The volume per atom, effective hole mass and shear modulus given here for 9 crystals that contain selenium are results of r2SCAN+rVV10 calculations run in the unnamed code. The mean atomic mass is fixed by the formula of each crystal.

| crystal | structure | volume per atom (Å³) | hole mass (mₑ) | shear modulus (GPa) | mean atomic mass (u) |
|---|---|---|---|---|---|
| As2Te2Se | R-3m | 26.6 | 0.3 | 23.44 | 97 |
| Mg2Zn3CdSe3S3 | P31m | 22.8 | 0.5 | 22.48 | 58 |
| MgZn3Cd2Se3S3 | P31m | 23.2 | 0.4 | 21.80 | 65 |
| NaAgSe | P4/nmm | 21.2 | 0.3 | 20.13 | 70 |
| Al4Se3S | P3m1 | 24.2 | 0.5 | 19.30 | 47 |
| GaInSe2 | P6_3mc | 27.0 | 0.2 | 17.14 | 86 |
| GaIn3Se3S | P3m1 | 27.4 | 0.3 | 16.48 | 85 |
| In4Se3S | P3m1 | 28.8 | 0.2 | 15.54 | 91 |
| GePb3Se4 | Pm | 29.9 | 0.4 | 12.72 | 126 |

As a tendency, the shear modulus and the volume per atom move in opposite directions. As2Te2Se has a higher shear modulus than NaAgSe, 23.44 GPa against 20.13 GPa. Its volume per atom is nevertheless larger, 26.6 Å³ against 21.2 Å³. As2Te2Se has the highest shear modulus in the set, 23.44 GPa, while GePb3Se4 has the lowest shear modulus, 12.72 GPa. For the 3 crystals that contain indium, the mean shear modulus is 16.39 GPa, against 19.98 GPa for the rest.